### Calculated values: bulk modulus and elastic constant C11 of crystals of space group P4/mmm

Here are bulk modulus and elastic constant C11 of 11 crystals of space group P4/mmm. Every number comes from a PET-OMat-S calculation in UPET.

```
crystal      bulk modulus (GPa)  C11 (GPa)
Ca6SbPN2                   58.2      131.3
Al8Co3Ni4Rh               165.2      214.3
TaNbSi2                   144.6      201.4
InNi2Sb                   104.5      115.4
AlFeNi2                   163.7      247.4
Ca2MgNiO6                 103.9      201.0
Zn2Ge2Te3Se                45.6       75.6
Al3Cu2Ir                  147.2      151.6
Sr2MnCrO6                 141.1      223.4
Ti3TaCu2                  131.5      187.2
HfZn2Ge                    93.5      165.8
```

The highest bulk modulus in the table belongs to Al8Co3Ni4Rh (165.2 GPa), the lowest to Zn2Ge2Te3Se (45.6 GPa). As a rule, bulk modulus and elastic constant C11 go up together here: a higher bulk modulus mostly comes with a higher elastic constant C11. Al3Cu2Ir goes against this: its bulk modulus is higher than that of Ca2MgNiO6 (147.2 GPa against 103.9 GPa), yet its elastic constant C11 is lower (151.6 GPa against 201.0 GPa).